This table holds calculated minimum optical phonon frequency and lattice parameter c for 9 crystals of the WC type. The method was LDA, and the program was VASP 6.6.1. The mean atomic masses are fixed by the formulas and were not calculated.

| crystal | min. optical phonon at Γ (cm⁻¹) | mean atomic mass (u) | c (Å) |
|---|---|---|---|
| HfTe | 185 | 153.05 | 3.81 |
| RhW | 146 | 143.38 | 4.38 |
| CuRh | 110 | 83.23 | 4.22 |
| AlCu | 181 | 45.26 | 3.99 |
| CuIr | 109 | 127.88 | 4.24 |
| AgMo | 101 | 101.91 | 4.84 |
| NbN | 535 | 53.46 | 2.84 |
| CoAg | 106 | 83.40 | 4.39 |
| NiAg | 103 | 83.28 | 4.30 |

The highest minimum optical phonon frequency is that of NbN, at 535 cm⁻¹, and the lowest is that of AgMo, at 101 cm⁻¹. Broadly, lattice parameter c falls as minimum optical phonon frequency rises. RhW and CuIr go against this tendency. The minimum optical phonon frequency of RhW is 146 cm⁻¹ and that of CuIr is 109 cm⁻¹, but the lattice parameter c of RhW, 4.38 Å, is larger than that of CuIr, 4.24 Å.